Computed minimum direct gaps of crystals that contain oxygen

We calculated the minimum direct gaps of 8 crystals that contain oxygen. The method was HSE06, and the program was the unnamed code. The results are in the table. A prior relaxation with PBE supplied the crystal structures. The mean atomic mass came from the formula alone, not from the calculations.

```
crystal     structure  mean atomic mass (u)  minimum direct gap (eV)
SrTi2SnO6         R32                    40                    2.341
BaTiO3           P4mm                    47                    3.841
LaTaPb2O6        Amm2                    83                    4.169
SrLa4PbO8        Amm2                    70                    4.511
HfTiO4           C2/m                    48                    4.524
SrZrHfPbO6        I-4                    66                    4.573
ZrSiO4           P2/c                    31                    5.524
HfO2         P4_2/nmc                    70                    6.416
```

Minimum direct gap and mean atomic mass showed no clear relation in this table. The 3 crystals that contain titanium had a mean minimum direct gap of 3.569 eV. The others averaged 5.039 eV.